**The ionisation energy, band gap and electron affinity of films with (100) faces that contain germanium from calculation**

The table lists the ionisation energy, band gap and electron affinity of 13 films with (100) faces that contain germanium. I calculated all values with HSE06@PBE in GPAW 26.7.0. For the structures, I used the result of a relaxation with r2SCAN done before these runs.

```
crystal	crystal structure	film	ionisation energy (eV)	band gap (eV)	electron affinity (eV)
LaTaSiGeO8(100)	I-4m2	10.4 Å	8.028	4.43	3.60
SiGe4(100)	C2/m	11.5 Å, H-capped	4.878	1.57	3.31
ZrSiGe2O8(100)	Cmmm	9.3 Å	8.126	2.73	5.39
BaLi2GeS4(100)	I-42m	16.7 Å	6.824	3.23	3.59
HfGeO4(100)	Cmmm	12.9 Å	9.120	2.92	6.20
SiGeO4(100)	Cmmm	15.2 Å	9.351	4.82	4.53
Li2GePbS4(100)	I-42m	13.0 Å	6.801	2.78	4.02
SiGe(100)	Ama2	9.8 Å, H-capped	4.824	1.60	3.23
SiGe2(100)	C2/m	11.9 Å, H-capped	4.673	1.55	3.12
GeO2(100)	Pbcn	8.6 Å	9.748	3.59	6.16
Si2Ge(100)	Imm2	7.8 Å, H-capped	4.991	1.89	3.11
SiGe3(100)	C2/m	13.0 Å, H-capped	4.748	1.36	3.38
GeSnO4(100)	I-4m2	5.9 Å	7.721	2.96	4.76
```

The band gap and the ionisation energy tend to move together in this set: crystals with a larger band gap usually have a higher ionisation energy. BaLi2GeS4(100) does not follow this: its band gap is larger than that of ZrSiGe2O8(100) (3.23 eV against 2.73 eV), yet its ionisation energy is lower (6.824 eV against 8.126 eV).